Below are the calculated lattice parameter a and density of 7 crystals with the bcc structure. All values come from BLYP calculations in VASP 6.6.1.

<table>
<tr><th>crystal</th><th>a (Å)</th><th>density (g/cm³)</th></tr>
<tr><td>Os</td><td>3.14</td><td>20.47</td></tr>
<tr><td>Ba</td><td>5.12</td><td>3.41</td></tr>
<tr><td>Te</td><td>4.01</td><td>6.59</td></tr>
<tr><td>Sb</td><td>3.92</td><td>6.74</td></tr>
<tr><td>Nb</td><td>3.35</td><td>8.21</td></tr>
<tr><td>C</td><td>2.47</td><td>2.66</td></tr>
<tr><td>Li</td><td>3.42</td><td>0.58</td></tr>
</table>

No clear link between the density and the lattice parameter a is apparent in these data. The largest lattice parameter a belongs to Ba (5.12 Å). The smallest belongs to C (2.47 Å).